The table below lists the density of states near the Fermi level and maximum atomic spin moment of 6 point defects in crystals that contain iron, all calculated with r2SCAN in the unnamed plane-wave code. Note for reference: the atomic positions and cells were relaxed with PBE before these calculations were run.

| crystal | crystal structure | defect | DOS within 0.4 eV of the Fermi level (states/eV per atom) | max. spin moment of an atom (μB) |
|---|---|---|---|---|
| Ga4FeAgSe8 | C2 | Bi-doped, cell of 28 atoms | 0.211 | 3.447 |
| FeRuBi2O6 | R3 | Li interstitial, cell of 31 atoms | 0.308 | 3.654 |
| HfFe2 | cubic Laves | Co-doped, cell of 24 atoms | 0.498 | 2.447 |
| FeReAs | P-62m | 16.7% Ni | 0.632 | 1.625 |
| MnFePd6 | Fm-3m | Fe vacancy, cell of 31 atoms | 0.726 | 4.181 |
| TaFe2 | P6_3/mmc | Sn-doped, cell of 36 atoms | 0.835 | 2.456 |

Of the crystals listed, the Fe vacancy in MnFePd6 has the largest maximum atomic spin moment (4.181 μB) and FeReAs with 16.7% Ni the smallest (1.625 μB). Knowing the maximum atomic spin moment of a crystal here tells us little about its density of states near the Fermi level. Compare Co-doped HfFe2 and Sn-doped TaFe2: their maximum atomic spin moments are almost equal, at 2.447 μB and 2.456 μB, whereas their densities of states near the Fermi level differ markedly, at 0.498 states/eV per atom and 0.835 states/eV per atom.